Table of Fermi velocity and density of states near the Fermi level for elemental crystals

This page collects the calculated Fermi velocity and density of states near the Fermi level of 6 elemental crystals, obtained with LDA in Elk.

```json
[
  {"crystal": "Ti", "structure": "bcc", "mean Fermi velocity (×10⁵ m/s)": 3.3, "DOS within 0.2 eV of the Fermi level (states/eV per atom)": 2.0},
  {"crystal": "Ta", "structure": "bcc", "mean Fermi velocity (×10⁵ m/s)": 6.3, "DOS within 0.2 eV of the Fermi level (states/eV per atom)": 1.3},
  {"crystal": "Ti", "structure": "P6/mmm", "mean Fermi velocity (×10⁵ m/s)": 2.4, "DOS within 0.2 eV of the Fermi level (states/eV per atom)": 1.0},
  {"crystal": "Nb", "structure": "bcc", "mean Fermi velocity (×10⁵ m/s)": 5.9, "DOS within 0.2 eV of the Fermi level (states/eV per atom)": 1.4},
  {"crystal": "Mo", "structure": "bcc", "mean Fermi velocity (×10⁵ m/s)": 8.2, "DOS within 0.2 eV of the Fermi level (states/eV per atom)": 0.6},
  {"crystal": "Au", "structure": "bcc", "mean Fermi velocity (×10⁵ m/s)": 14.1, "DOS within 0.2 eV of the Fermi level (states/eV per atom)": 0.3}
]
```

At 14.1 ×10⁵ m/s, the Fermi velocity of Au is the highest in the table. At 2.4 ×10⁵ m/s, that of Ti (P6/mmm) is the lowest. Fermi velocity and density of states near the Fermi level mostly run opposite: a higher Fermi velocity usually comes with a lower density of states near the Fermi level. One exception is Nb compared with Ti (P6/mmm): a higher Fermi velocity (5.9 ×10⁵ m/s against 2.4 ×10⁵ m/s), but a higher density of states near the Fermi level (1.4 states/eV per atom against 1.0 states/eV per atom).